For 9 crystals of four elements, the minimum direct gaps were obtained from PBE0 calculations in Quantum ESPRESSO 7.5 and are collected in the following table. The crystal structures had been relaxed beforehand with PBEsol. Unlike the other columns, the mean atomic mass is determined by the composition alone and was not calculated.

```json
[
  {"crystal": "MgCdHgS3", "structure": "P3m1", "minimum direct gap (eV)": 2.3, "mean atomic mass (u)": 72.25},
  {"crystal": "MgZnHgS3", "structure": "P3m1", "minimum direct gap (eV)": 2.5, "mean atomic mass (u)": 64.41},
  {"crystal": "Ba2HfTiO6", "structure": "P4/mmm", "minimum direct gap (eV)": 4.7, "mean atomic mass (u)": 59.70},
  {"crystal": "MgBeHgS3", "structure": "P3m1", "minimum direct gap (eV)": 2.9, "mean atomic mass (u)": 55.01},
  {"crystal": "KBa2BrO6", "structure": "Fm-3m", "minimum direct gap (eV)": 4.1, "mean atomic mass (u)": 48.97},
  {"crystal": "Ba2NaBrO6", "structure": "Fm-3m", "minimum direct gap (eV)": 3.3, "mean atomic mass (u)": 47.35},
  {"crystal": "BaCaTi2O6", "structure": "Fm-3m", "minimum direct gap (eV)": 4.1, "mean atomic mass (u)": 36.91},
  {"crystal": "Y2ScAlO6", "structure": "R-3", "minimum direct gap (eV)": 6.9, "mean atomic mass (u)": 34.57},
  {"crystal": "KLiH2S2", "structure": "P-4m2", "minimum direct gap (eV)": 4.9, "mean atomic mass (u)": 18.70}
]
```

A higher mean atomic mass is generally accompanied by a smaller minimum direct gap, although the trend is not strict. A deviation is observed for Ba2HfTiO6 compared with Ba2NaBrO6. Its mean atomic mass is higher (59.70 u against 47.35 u), but its minimum direct gap (4.7 eV) is larger than that of Ba2NaBrO6 (3.3 eV). A mean minimum direct gap of 2.6 eV is obtained for the 3 crystals that contain magnesium, and one of 4.7 eV for the remaining crystals.

It should be kept in mind that such calculations give no indication of whether every one of these crystals can be synthesized. Some are known only on paper.